Crystals that contain sulfur: effective hole mass, band gap and effective electron mass

For 6 crystals that contain sulfur, the table gives the effective hole mass, band gap and effective electron mass, as calculated with revPBE+D3(BJ) in Quantum ESPRESSO. Structural relaxation was done separately, with PBE+D3(BJ). The mean atomic mass is not a calculated result. It follows from the formula.

\begin{tabular}{lrrrrr}
\hline
crystal & structure & mean atomic mass (u) & hole mass (mₑ) & band gap (eV) & electron mass (mₑ) \\
\hline
BiSBr & Pnma & 107 & 0.9 & 1.95 & 0.4 \\
InBi3Se3S3 & R3m & 107 & 0.6 & 0.51 & 0.2 \\
HgPbS2 & R3m & 118 & 0.5 & 0.48 & 0.2 \\
Al4Se3S & P3m1 & 47 & 0.5 & 1.29 & 0.7 \\
GaS & P6\_3/mmc & 51 & 0.4 & 1.62 & 0.6 \\
In4Se3S & P3m1 & 91 & 0.2 & 0.45 & 0.1 \\
\hline
\end{tabular}

The largest effective electron mass belongs to Al4Se3S, at 0.7 mₑ. The smallest belongs to In4Se3S, at 0.1 mₑ. Crystals with a larger band gap mostly have a larger effective electron mass as well. An exception: the band gap of BiSBr is larger than that of Al4Se3S (1.95 eV against 1.29 eV), but its effective electron mass is smaller (0.4 mₑ against 0.7 mₑ).